# Table of surface energy and mean nearest-neighbour distance: films with (100) faces that contain ruthenium

This table holds calculated surface energy and mean nearest-neighbour distance for 11 films with (100) faces that contain ruthenium. The method is SevenNet-l3i5, and the program is SevenNet.

\begin{tabular}{lrrrr}
\hline
crystal & crystal structure & film & surface energy (J/m²) & mean nearest-neighbour distance (Å) \\
\hline
RuO2(100) & rutile & 6.7 Å & 1.47 & 1.92 \\
TiRuO4(100) & Cmmm & 9.7 Å & 1.05 & 1.93 \\
Ir3RuO8(100) & Cmmm & 9.5 Å & 1.23 & 1.95 \\
NbRuO4(100) & Cmmm & 9.7 Å & 1.18 & 1.97 \\
Ru2SiGe(100) & P2\_1 & 14.4 Å & 1.52 & 2.44 \\
GdPdRuSi2(100) & I-4m2 & 4.1 Å & 1.47 & 2.46 \\
Al4CuRu(100) & P2\_1/m & 4.1 Å & 1.46 & 2.46 \\
Al4Co3Ni2Ru3(100) & P2/m & 18.2 Å & 2.08 & 2.46 \\
YRu2Si2(100) & I4/mmm & 8.3 Å & 2.11 & 2.49 \\
Ni3Ru(100) & Pmmn & 8.2 Å & 2.22 & 2.50 \\
CoIrRu2(100) & I4/mmm & 7.4 Å & 2.85 & 2.61 \\
\hline
\end{tabular}

- Crystals with a higher surface energy mostly have a larger mean nearest-neighbour distance as well.
- Against this tendency, the surface energy of RuO2(100) exceeds that of NbRuO4(100) (1.47 J/m² against 1.18 J/m²), while its mean nearest-neighbour distance is smaller: 1.92 Å against 1.97 Å.
- Of all entries, CoIrRu2(100) has the largest mean nearest-neighbour distance (2.61 Å) and RuO2(100) the smallest (1.92 Å).
- The surface energy of RuO2(100) (1.47 J/m²) is close to that of Al4CuRu(100) (1.46 J/m²). Their mean nearest-neighbour distances, 1.92 Å and 2.46 Å, are not.